For this table we took 9 crystals that contain rubidium and ran HSE06@PBE calculations in GPAW 26.7.0 to get their band gaps. The structures we used had already been relaxed with PBE, a different method from the one used here. The mean atomic mass column came from the formulas, not from the calculations. These calculations could not show whether every one of these crystals can actually be made. Some exist only on paper.

```
crystal           structure  mean atomic mass (u)  band gap (eV)
CsRbHfF6               P3m1                  56.8           9.22
CsRbGeF6               P3m1                  45.0           8.10
RbAsF6                  R-3                  34.3           7.55
RbKIn2B2P4H2O18          P1                  26.3           5.94
Rb2HfCl6              Fm-3m                  62.5           5.73
RbSrLaWO6             F-43m                  59.2           4.26
CsRbMg2I6             P-6m2                 102.8           4.01
Rb6AlTlO6                Cm                  60.0           2.82
Rb2Se5           P2_12_12_1                  80.8           1.85
```

As a tendency rather than a strict rule, the crystals with the larger band gaps had the lower mean atomic masses. Take CsRbHfF6 and RbKIn2B2P4H2O18. CsRbHfF6 had a larger band gap (9.22 eV vs. 5.94 eV) but a higher mean atomic mass (56.8 u vs. 26.3 u), which went against the trend.